A look at the density of states near the Fermi level and change in volume per atom of point defects in crystals that contain tin

Here are 15 point defects in crystals that contain tin, each with its density of states near the Fermi level and change in volume per atom. None of these numbers is measured. They come from r2SCAN calculations that I ran in VASP 6.6.1.

| crystal | crystal structure | defect | DOS within 0.4 eV of the Fermi level (states/eV per atom) | change in volume (%) |
|---|---|---|---|---|
| SiSn | Cm | 25% Ga | 0.226 | -6.23 |
| Si3Ge2Sn2C3 | P3m1 | P-doped, cell of 30 atoms | 0.152 | -2.71 |
| Si3Ge3SnC | Pmm2 | Ga-doped, cell of 32 atoms | 0.135 | -2.48 |
| Ge2Sn | P3m1 | Si-doped, cell of 24 atoms | 0.053 | -0.49 |
| Ge3Sn | P6_3mc | 4.17% Ga | 0.119 | -0.24 |
| Si5Ge2Sn | P3m1 | Ga-doped, cell of 32 atoms | 0.077 | -0.10 |
| Si5Ge3Sn2 | R3m | 16.7% Sb | 0.200 | -0.08 |
| CdSnSe2 | P4/mmm | Ga-doped, cell of 32 atoms | 0.171 | -0.07 |
| LaCu2Sn2 | P4/nmm | 25% Sb | 0.284 | 0.06 |
| LaSn3 | Cu3Au type | Sr-doped, cell of 32 atoms | 0.520 | 0.33 |
| SiSn2C | P-4m2 | Bi-doped, cell of 32 atoms | 0.132 | 1.25 |
| PtSn | NiAs type | 12.5% Ag | 0.373 | 1.29 |
| Si4GeSn3 | P-43m | 25% Ga | 0.315 | 1.48 |
| NiCu3Ag2Sn2 | Amm2 | 12.5% Bi | 0.362 | 1.84 |
| Sn | I4/mmm | 12.5% Pb | 0.530 | 2.42 |

Sn with 12.5% Pb has the largest change in volume per atom here (2.42 %), while SiSn with 25% Ga sits at the other end with -6.23 %. I see a general tendency for the density of states near the Fermi level to be higher when the change in volume per atom is larger. It is a tendency, not a law. Ga-doped Si5Ge2Sn and SiSn with 25% Ga break the pattern. With -0.10 %, Ga-doped Si5Ge2Sn has the larger change in volume per atom (against -6.23 % for SiSn with 25% Ga), while its density of states near the Fermi level of 0.077 states/eV per atom is lower than the 0.226 states/eV per atom of SiSn with 25% Ga. A second exception involves Bi-doped SiSn2C and Si5Ge3Sn2 with 16.7% Sb: Bi-doped SiSn2C has the larger change in volume per atom (1.25 % against -0.08 %), yet its density of states near the Fermi level of 0.132 states/eV per atom is lower than the 0.200 states/eV per atom of Si5Ge3Sn2 with 16.7% Sb. If I separate the 7 crystals that contain silicon from the others, their mean change in volume per atom comes to -1.27 %, compared with 0.64 %.